# Computed ionisation energy and electron affinity of films that contain tin

This entry collects ionisation energy and electron affinity of 9 films that contain tin, each obtained with PBE+D3 in CP2K 2026.2. The crystal structures were relaxed beforehand with PBE.

| crystal | crystal structure | film | ionisation energy (eV) | electron affinity (eV) |
|---|---|---|---|---|
| SnO2(100) | I4/m | 5.4 Å | 7.236 | 7.0 |
| GeSnO4(110) | I4_1md | 7.0 Å | 8.090 | 6.5 |
| SnSiO4(100) | P-42_1m | 6.8 Å | 7.767 | 5.9 |
| SnCO4(100) | I-4 | 7.3 Å | 8.093 | 5.8 |
| Ge2SnN4(010) | P2_1/m | 8.1 Å | 5.856 | 5.7 |
| CdSnSbP(11-20) | R3m | 6.6 Å | 4.983 | 5.0 |
| Ge5Sn(11-20) | P3m1 | 8.4 Å, H-capped | 4.564 | 3.8 |
| MgSnO2(100) | P4/nmm | 6.2 Å | 5.517 | 3.7 |
| SrSnO3(001) | Pnma | 5.8 Å | 5.267 | 3.4 |

SnO2(100) has the largest electron affinity in the table (7.0 eV), and SrSnO3(001) has the smallest electron affinity (3.4 eV). The ionisation energy tends to follow the electron affinity: a larger electron affinity usually comes with a higher ionisation energy.

The tendency does not hold for SnO2(100) and SnCO4(100). With a larger electron affinity (7.0 eV against 5.8 eV), SnO2(100) still has a lower ionisation energy (7.236 eV against 8.093 eV). Similar electron affinities (5.8 eV for SnCO4(100), 5.7 eV for Ge2SnN4(010)) come here with clearly different ionisation energies, 8.093 eV and 5.856 eV.